# Table of Debye temperature and longitudinal speed of sound for crystals of space group R-3m that contain tellurium

We calculated Debye temperature and longitudinal speed of sound for 15 crystals of space group R-3m that contain tellurium. The method was SevenNet-l3i5. The program was SevenNet. The results are listed below. The mean atomic mass is derived from the formula, not from the calculations.

| crystal | elastic Debye temperature (K) | mean atomic mass (u) | longitudinal speed of sound (km/s) |
|---|---|---|---|
| AlCuTe2 | 221 | 86.4 | 3.72 |
| Gd2TeSe | 185 | 130.3 | 3.37 |
| Sn2Te3Se | 118 | 116.5 | 2.29 |
| Pd3Bi2Te2 | 177 | 141.8 | 3.20 |
| LiInTe2 | 166 | 94.2 | 2.93 |
| LuTeF | 198 | 107.2 | 3.37 |
| MnNiTe2 | 238 | 92.2 | 4.18 |
| LiAlTe2 | 218 | 72.3 | 3.53 |
| AlAgTe2 | 131 | 97.5 | 3.07 |
| Zr2TeS3 | 224 | 67.7 | 3.73 |
| LaTaTe2O2 | 231 | 101.2 | 4.31 |
| GeSb2Te2Se2 | 156 | 104.2 | 3.24 |
| AlInTe2 | 169 | 99.3 | 2.99 |
| Ge2TeS3 | 230 | 61.5 | 3.77 |
| Sc2GeTe2Se2 | 132 | 82.2 | 2.23 |

The Debye temperature ranges from 118 K for Sn2Te3Se to 238 K for MnNiTe2. A higher Debye temperature tends to go with a higher longitudinal speed of sound. LiInTe2 and AlAgTe2 run against this tendency. The Debye temperature of LiInTe2 is higher, at 166 K against 131 K. Yet its longitudinal speed of sound is lower, at 2.93 km/s against 3.07 km/s. The 4 crystals that contain selenium have a mean Debye temperature of 148 K. The others have a mean of 200 K.